## Table of outward shift of the neighbours, maximum gap near the Fermi level and maximum shift of a host atom for point defects in crystals that contain gallium

Here are 9 point defects in crystals that contain gallium with their outward shift of the neighbours, maximum gap near the Fermi level and maximum shift of a host atom. The values were calculated with r2SCAN, using the unnamed code.

```json
[
  {"crystal": "Sc3GaO6", "crystal structure": "R-3", "defect": "Sc-on-Ga antisite, cell of 40 atoms", "mean outward shift of neighbours (Å)": 0.07, "max. gap near the Fermi level (eV)": 4.8, "max. shift of a host atom (Å)": 0.1},
  {"crystal": "Al2Ga2SbAs3", "crystal structure": "Amm2", "defect": "As-on-Sb antisite, cell of 48 atoms", "mean outward shift of neighbours (Å)": -0.14, "max. gap near the Fermi level (eV)": 0.8, "max. shift of a host atom (Å)": 0.2},
  {"crystal": "GaSb", "crystal structure": "zinc blende", "defect": "Ga vacancy, cell of 31 atoms", "mean outward shift of neighbours (Å)": -0.32, "max. gap near the Fermi level (eV)": 0.4, "max. shift of a host atom (Å)": 0.3},
  {"crystal": "Al3Ga5N8", "crystal structure": "P3m1", "defect": "Ga vacancy (site 5 of 5), cell of 47 atoms", "mean outward shift of neighbours (Å)": 0.19, "max. gap near the Fermi level (eV)": 1.6, "max. shift of a host atom (Å)": 0.2},
  {"crystal": "AlGaInSb2P", "crystal structure": "C222_1", "defect": "Ga vacancy, cell of 23 atoms", "mean outward shift of neighbours (Å)": -0.31, "max. gap near the Fermi level (eV)": 0.4, "max. shift of a host atom (Å)": 0.3},
  {"crystal": "Sc3Ga2InN6", "crystal structure": "Cm", "defect": "Ga vacancy (site 2 of 2), cell of 23 atoms", "mean outward shift of neighbours (Å)": 0.15, "max. gap near the Fermi level (eV)": 1.9, "max. shift of a host atom (Å)": 0.2},
  {"crystal": "Al3Ga3Bi2As4", "crystal structure": "Cm", "defect": "Ga-on-As antisite (site 2 of 2), cell of 48 atoms", "mean outward shift of neighbours (Å)": -0.02, "max. gap near the Fermi level (eV)": 0.4, "max. shift of a host atom (Å)": 0.1},
  {"crystal": "Al4GaP5", "crystal structure": "Imm2", "defect": "P vacancy (next to 3 Al and 1 Ga), cell of 29 atoms", "mean outward shift of neighbours (Å)": -0.19, "max. gap near the Fermi level (eV)": 0.8, "max. shift of a host atom (Å)": 0.3},
  {"crystal": "ZnAlGaSe4", "crystal structure": "I-4", "defect": "Ga-on-Al antisite, cell of 35 atoms", "mean outward shift of neighbours (Å)": 0.02, "max. gap near the Fermi level (eV)": 2.4, "max. shift of a host atom (Å)": 0.0}
]
```

The 3 crystals that contain antimony have a mean maximum gap near the Fermi level of 0.5 eV, the others one of 2.0 eV. The outward shift of the neighbours and the maximum gap near the Fermi level mostly move together in this table, with a larger outward shift of the neighbours usually meaning a larger maximum gap near the Fermi level.

The tendency does not hold for the Ga vacancy in Al3Ga5N8 and the Sc-on-Ga antisite in Sc3GaO6. Although the Ga vacancy in Al3Ga5N8 has a larger outward shift of the neighbours (0.19 Å against 0.07 Å), its maximum gap near the Fermi level (1.6 eV) is smaller than that of the Sc-on-Ga antisite in Sc3GaO6 (4.8 eV). The Ga-on-As antisite in Al3Ga3Bi2As4 and the P vacancy in Al4GaP5 go against the trend as well. The outward shift of the neighbours of the Ga-on-As antisite in Al3Ga3Bi2As4 is larger (-0.02 Å compared with -0.19 Å), but its maximum gap near the Fermi level (0.4 eV) is smaller than that of the P vacancy in Al4GaP5 (0.8 eV).